Table of band gap on the k-point mesh and maximum atomic spin moment for crystals that contain vanadium

This table collects calculated band gap on the k-point mesh and maximum atomic spin moment for 15 crystals that contain vanadium, obtained with r2SCAN in VASP. All crystal structures had previously been relaxed using PBE+U. Zero stands for any gap under 0.1 eV. The mean atomic mass follows from the chemical formula alone.

| crystal | structure | gap on the k-point mesh (eV) | max. spin moment of an atom (μB) | mean atomic mass (u) |
|---|---|---|---|---|
| BaNaVO4 | P3m1 | 3.8 | 0.0 | 39.32 |
| SrVGe2O7 | Cmcm | 1.6 | 1.1 | 35.98 |
| V2SeO6 | P4_2/mnm | 0.0 | 1.1 | 30.76 |
| VNiAgO4 | Pnma | 1.9 | 1.7 | 40.21 |
| Ca3LaVO6 | C2/c | 0.0 | 1.8 | 36.92 |
| Cs4V2O7 | P6_3/mmc | 3.8 | 0.0 | 57.35 |
| LiV6O15 | Cm | 0.0 | 0.7 | 25.12 |
| V2FeCoO6 | P-1 | 0.2 | 3.8 | 31.27 |
| V2RhO5 | Cmcm | 0.0 | 1.6 | 35.60 |
| V2FeCuO6 | R3 | 0.0 | 4.0 | 31.73 |
| Li3V6O16 | Pm | 0.0 | 0.6 | 23.30 |
| V3Pb2O9 | Cc | 0.8 | 1.0 | 50.80 |
| Ta3NbV4O20 | Pm | 2.3 | 0.0 | 41.41 |
| Cs2Li3VO4 | Ibam | 1.1 | 1.7 | 40.16 |
| SrVGeO4 | Pnma | 0.7 | 2.6 | 39.31 |

In general, the band gap on the k-point mesh is larger where the mean atomic mass is higher. V3Pb2O9 and BaNaVO4 are one exception to this tendency: V3Pb2O9 has the higher mean atomic mass (50.80 u against 39.32 u), yet its band gap on the k-point mesh is smaller (0.8 eV against 3.8 eV). Another exception concerns Ca3LaVO6 and V2FeCoO6. The mean atomic mass of Ca3LaVO6 is higher (36.92 u against 31.27 u), but its band gap on the k-point mesh is smaller (0.0 eV against 0.2 eV for V2FeCoO6). The mean atomic mass is almost equal for SrVGe2O7 and V2RhO5, at 35.98 u and 35.60 u. Their band gaps on the k-point mesh differ clearly, at 1.6 eV and 0.0 eV. A calculated result does not prove that a crystal can be made. Some of the crystals in this set exist only on paper.